Crystals of space group P-6: calculated density and volume per atom

For this numerical experiment the density and volume per atom of 9 crystals of space group P-6 were calculated with r2SCAN, using VASP 6.6.1, and the results are collected in the following table.

```
crystal       density (g/cm³)  volume per atom (Å³)
Ta2Nb2RuMoN6           10.136                11.315
TiPt6Si2               15.682                14.996
Pt6SiGe2               16.284                15.226
Y3Al3NiPd2              5.915                19.315
Th3FePt2Pb3            13.746                23.672
La2Br3Cl3               4.458                29.045
Ba2CuS3                 3.470                34.648
Ba2CuSe3                4.039                39.404
Ba2CuTe3                4.112                48.527
```

- Of all the crystals listed, Pt6SiGe2 shows the highest density (16.284 g/cm³) and Ba2CuS3 the lowest (3.470 g/cm³).
- As a rule, though not without exceptions, the crystals with a higher density are those with a smaller volume per atom.
- One pair that departs from this trend is Pt6SiGe2 and Ta2Nb2RuMoN6. Although the density of Pt6SiGe2 is higher (16.284 g/cm³ compared with 10.136 g/cm³), its volume per atom of 15.226 Å³ is larger than the 11.315 Å³ found for Ta2Nb2RuMoN6.
- The higher density of Pt6SiGe2 compared with Ta2Nb2RuMoN6 comes despite its larger volume per atom. It follows from the mean atomic mass, which is 149.3 u for Pt6SiGe2 and only 69.1 u for Ta2Nb2RuMoN6, and since density is mass over volume per atom, this is the whole explanation.
- Along the series Ba2CuS3 3.470 g/cm³, Ba2CuSe3 4.039 g/cm³, Ba2CuTe3 4.112 g/cm³, in which a single element is replaced by the next heavier member of its group, the density rises at every step.